Below are 10 point defects in crystals that contain vanadium with their maximum atomic spin moment, change in volume per atom and distance to the site's neighbours. The values come from calculations with r2SCAN, run in VASP.

```json
[
  {"crystal": "VMnCuO4", "crystal structure": "Cmcm", "defect": "Ti-doped, cell of 28 atoms", "max. spin moment of an atom (μB)": 4.4, "change in volume (%)": -0.4, "mean distance to neighbours (Å)": 1.834},
  {"crystal": "HfVO4", "crystal structure": "Pmn2_1", "defect": "Bi-doped, cell of 24 atoms", "max. spin moment of an atom (μB)": 1.0, "change in volume (%)": 7.4, "mean distance to neighbours (Å)": 2.292},
  {"crystal": "Ta2NbVO10", "crystal structure": "Pm", "defect": "5% N", "max. spin moment of an atom (μB)": 0.5, "change in volume (%)": 0.5, "mean distance to neighbours (Å)": 2.019},
  {"crystal": "BiVO4", "crystal structure": "I4_1/a", "defect": "Zr-doped, cell of 24 atoms", "max. spin moment of an atom (μB)": 0.9, "change in volume (%)": 1.6, "mean distance to neighbours (Å)": 2.014},
  {"crystal": "VCu3Se4", "crystal structure": "P-43m", "defect": "Ni-doped, cell of 32 atoms", "max. spin moment of an atom (μB)": 0.7, "change in volume (%)": -0.5, "mean distance to neighbours (Å)": 2.342},
  {"crystal": "YVO4", "crystal structure": "I4_1/amd", "defect": "Ge-doped, cell of 36 atoms", "max. spin moment of an atom (μB)": 0.2, "change in volume (%)": 0.3, "mean distance to neighbours (Å)": 1.752},
  {"crystal": "LiV2O5", "crystal structure": "Pnma", "defect": "Ti-doped, cell of 32 atoms", "max. spin moment of an atom (μB)": 0.9, "change in volume (%)": 0.2, "mean distance to neighbours (Å)": 1.730},
  {"crystal": "VAg3Se3S", "crystal structure": "R3m", "defect": "Cl-doped, cell of 32 atoms", "max. spin moment of an atom (μB)": 1.3, "change in volume (%)": 2.1, "mean distance to neighbours (Å)": 2.701},
  {"crystal": "NbVO4", "crystal structure": "P-42_1m", "defect": "12.5% H", "max. spin moment of an atom (μB)": 2.1, "change in volume (%)": 1.8, "mean distance to neighbours (Å)": 2.132},
  {"crystal": "V2Mn2O7", "crystal structure": "C2/m", "defect": "25% Ti", "max. spin moment of an atom (μB)": 4.4, "change in volume (%)": -0.1, "mean distance to neighbours (Å)": 1.849}
]
```

No clear link between maximum atomic spin moment and distance to the site's neighbours appears in these data.